# Point defects in crystals that contain nickel compared by substitution energy and distance to the site's neighbours

For 12 point defects in crystals that contain nickel, the substitution energy and distance to the site's neighbours were calculated in MACE 0.3.16 at the MACE-MPA-0 level and are listed below.

```
crystal     crystal structure                      defect  substitution energy (eV)  mean distance to neighbours (Å)
TlNi2S2                I4/mmm  Mn-doped, cell of 25 atoms                      -1.1                            2.195
Nb4NiSi                P4/mcc  Pt-doped, cell of 24 atoms                      -0.6                            2.676
Ni9Sn2Sb               P4/mmm  Pt-doped, cell of 48 atoms                      -0.1                            2.690
HfNi2Si2               I4/mmm  Pt-doped, cell of 25 atoms                      -0.1                            2.382
NiTe2                    Pa-3  Co-doped, cell of 24 atoms                       0.0                            2.593
Ni2AgSn               Heusler  Cu-doped, cell of 32 atoms                       0.2                            2.699
Nb2Ni                  I4/mcm  Mo-doped, cell of 24 atoms                       0.3                            2.997
InNi3Sn2               P6/mmm  Pb-doped, cell of 36 atoms                       0.6                            2.696
FeNi3              Cu3Au type  Rh-doped, cell of 32 atoms                       0.7                            2.549
FeNiB2                   Amm2  Cu-doped, cell of 24 atoms                       0.9                            2.185
Al4CoNi3               P4/mmm  Au-doped, cell of 64 atoms                       1.1                            2.596
V3Co2NiSi3               P3m1  Zn-doped, cell of 36 atoms                       1.6                            2.479
```

At the top of the substitution energy range sits Zn-doped V3Co2NiSi3 with 1.6 eV. At the bottom is Mn-doped TlNi2S2 with -1.1 eV. No clear relation between distance to the site's neighbours and substitution energy shows up in this table. Similar distance to the site's neighbours does not guarantee similar substitution energy: Mn-doped TlNi2S2 (2.195 Å, -1.1 eV) and Cu-doped FeNiB2 (2.185 Å, 0.9 eV) are a case in point. All defects are taken as neutral. Their energies refer to atoms exchanged with the pure elements.